Films with (110) faces that contain arsenic: mean nearest-neighbour distance and surface energy

Below are the mean nearest-neighbour distance and surface energy of 7 films with (110) faces that contain arsenic, all calculated in UPET at the PET-OMat-S+D3(BJ) level.

```
crystal       crystal structure    film  mean nearest-neighbour distance (Å)  surface energy (J/m²)
BAs(110)            zinc blende   5.1 Å                                2.036                  1.887
GaAlAs2(110)              I-42d  10.0 Å                                2.446                  0.893
MgSnAs2(110)              I-42d   8.7 Å                                2.592                  0.734
ZnSiAs2(110)              I-42d   5.9 Å                                2.362                  0.896
In2AsP(110)               I-42d  17.2 Å                                2.570                  0.723
InAs(110)           zinc blende  10.8 Å                                2.643                  0.660
GaAs(110)           zinc blende   4.1 Å                                2.422                  0.679
```

At the extremes of surface energy stand BAs(110) with 1.887 J/m² and InAs(110) with 0.660 J/m². In most pairs of crystals, the one with the larger mean nearest-neighbour distance has the lower surface energy. Compare MgSnAs2(110) and GaAs(110): the mean nearest-neighbour distance is 2.592 Å against 2.422 Å, so larger for MgSnAs2(110), but the surface energy of MgSnAs2(110), 0.734 J/m², is higher than the 0.679 J/m² of GaAs(110).